Calculated volume per atom, density and elastic constant C11 of crystals of space group P6_3mc

Calculated values of volume per atom, density and elastic constant C11 follow for 9 crystals of space group P6_3mc. Method: PET-OMAD-S+D3(BJ). Program: UPET.

| crystal | volume per atom (Å³) | density (g/cm³) | C11 (GPa) |
|---|---|---|---|
| TiSiC2 | 11.39 | 3.6 | 327 |
| SiSnC2 | 12.82 | 5.5 | 309 |
| HfSiC2 | 12.80 | 7.5 | 287 |
| SrNiO3 | 11.45 | 5.6 | 183 |
| NaCdP | 23.59 | 3.9 | 105 |
| Al2SeS | 21.93 | 3.1 | 101 |
| Zn3TeSe2 | 23.42 | 5.7 | 98 |
| MgZnSe2 | 23.42 | 4.4 | 83 |
| Mg3TeSe2 | 27.37 | 3.6 | 62 |

On the whole, the elastic constant C11 is lower where the volume per atom is larger. One exception: SiSnC2 has a larger volume per atom than SrNiO3, 12.82 Å³ against 11.45 Å³, but a higher elastic constant C11, 309 GPa against 183 GPa. Taking the 3 crystals that contain carbon, the elastic constant C11 averages 308 GPa, against 105 GPa for the remainder. The lowest elastic constant C11 is that of Mg3TeSe2, 62 GPa. The highest is that of TiSiC2, 327 GPa. For TiSiC2 and SrNiO3 the volume per atom is nearly equal, 11.39 Å³ against 11.45 Å³, whilst the elastic constant C11 is 327 GPa against 183 GPa.